# Calculated bulk modulus, Debye temperature and mean nearest-neighbour distance for crystals that contain barium

For 6 crystals that contain barium, we calculated the bulk modulus, Debye temperature and mean nearest-neighbour distance with r2SCAN, using the unnamed plane-wave code. The results are collected in the following table.

| crystal | structure | bulk modulus (GPa) | elastic Debye temperature (K) | mean nearest-neighbour distance (Å) |
|---|---|---|---|---|
| Ba3O | P6_3/mcm | 14.6 | 116 | 2.755 |
| BaSr3Sb2O | I4mm | 39.7 | 243 | 2.921 |
| BaWO4 | I4_1/a | 63.5 | 265 | 1.944 |
| BaZrO3 | cubic perovskite | 163.4 | 542 | 2.277 |
| Ba2SrHf3O9 | P4/mmm | 171.9 | 497 | 2.243 |
| BaNbO3 | cubic perovskite | 185.3 | 526 | 2.220 |

On the whole, a higher bulk modulus tends to come with a higher Debye temperature. Ba2SrHf3O9 and BaZrO3 go against this tendency. With a bulk modulus of 171.9 GPa, Ba2SrHf3O9 is above BaZrO3 (163.4 GPa), while the Debye temperature of Ba2SrHf3O9, 497 K, is lower than that of BaZrO3, 542 K. Of all crystals here, Ba3O comes out with the lowest bulk modulus, 14.6 GPa. At the other end is BaNbO3, with 185.3 GPa.